**Calculated bulk modulus, minimum optical phonon frequency, maximum zone-centre phonon frequency without LO shift and Young's modulus of crystals of three elements**

In this table, 6 crystals of three elements appear with their bulk modulus, minimum optical phonon frequency, maximum zone-centre phonon frequency without LO shift and Young's modulus. None of the numbers were measured. All were calculated with MACE-MPA-0 in MACE 0.3.16.

| crystal | bulk modulus (GPa) | min. optical phonon at Γ (cm⁻¹) | max. phonon at Γ, no LO shift (cm⁻¹) | Young's modulus (GPa) |
|---|---|---|---|---|
| Ta3Nb5N8 (P-6m2) | 405 | 48.53 | 567.96 | 457.5 |
| Hf5CrN6 (P4/mmm) | 269 | 55.76 | 581.95 | 295.2 |
| Fe5Ni4Pt3 (Pm) | 190 | 74.00 | 228.38 | 211.4 |
| Pt2SiGe (P4mm) | 179 | 75.04 | 304.60 | 158.8 |
| CaPt3O6 (Cmmm) | 167 | 106.08 | 578.36 | 170.1 |
| Al4Co3Ni4 (P3m1) | 160 | 77.49 | 362.88 | 146.4 |

The highest Young's modulus in the table belongs to Ta3Nb5N8, at 457.5 GPa, and the lowest to Al4Co3Ni4, at 146.4 GPa. Crystals with a higher bulk modulus mostly have a higher Young's modulus as well, though the rule does not hold for every pair. One exception is Pt2SiGe: its bulk modulus is higher than that of CaPt3O6 (179 GPa against 167 GPa), yet its Young's modulus is lower, at 158.8 GPa against 170.1 GPa. The 3 crystals that contain platinum have a mean Young's modulus of 180.1 GPa. For the others, the mean is 299.7 GPa.